## Calculated mean nearest-neighbour distance and minimum optical phonon frequency of crystals that contain sulfur

Listed below are 14 crystals that contain sulfur with their mean nearest-neighbour distance and minimum optical phonon frequency. All values were computed with MACE-MPA-0 using MACE 0.3.16.

<table>
<tr><th>crystal</th><th>structure</th><th>mean nearest-neighbour distance (Å)</th><th>min. optical phonon at Γ (cm⁻¹)</th></tr>
<tr><td>MgCuS2</td><td>P-6m2</td><td>2.36</td><td>-215</td></tr>
<tr><td>Ge4SnS5</td><td>I4/mmm</td><td>2.56</td><td>-106</td></tr>
<tr><td>CaFeSO</td><td>Cmcm</td><td>2.24</td><td>-102</td></tr>
<tr><td>HfAu4S4</td><td>I-42m</td><td>2.51</td><td>-40</td></tr>
<tr><td>MgHg5Se3S3</td><td>Pm</td><td>2.59</td><td>19</td></tr>
<tr><td>Pb2SeS</td><td>Pmn2_1</td><td>2.99</td><td>25</td></tr>
<tr><td>ZrS2</td><td>P4_2/nmc</td><td>2.56</td><td>37</td></tr>
<tr><td>Mn2ZnCdS4</td><td>Pm</td><td>2.41</td><td>50</td></tr>
<tr><td>Y3Sb2S</td><td>P-3m1</td><td>2.97</td><td>77</td></tr>
<tr><td>Li4CS6O</td><td>P31m</td><td>2.03</td><td>77</td></tr>
<tr><td>Li2ZnSiSe2S2</td><td>C2</td><td>2.29</td><td>80</td></tr>
<tr><td>ScAuS2</td><td>R-3m</td><td>2.38</td><td>85</td></tr>
<tr><td>SrMgSO</td><td>R3m</td><td>2.51</td><td>96</td></tr>
<tr><td>Fe2SbAsS2</td><td>Pc</td><td>2.28</td><td>109</td></tr>
</table>

Sorting by minimum optical phonon frequency does not bring the values of mean nearest-neighbour distance into any recognizable order. Of the crystals listed, Pb2SeS has the largest mean nearest-neighbour distance (2.99 Å) and Li4CS6O the smallest (2.03 Å).

A negative value in the phonon table stands for an imaginary frequency. The presence of an imaginary frequency means the structure is not stable as given. Calculations of this kind do not show whether all of these crystals can be made. Some of them exist only on paper.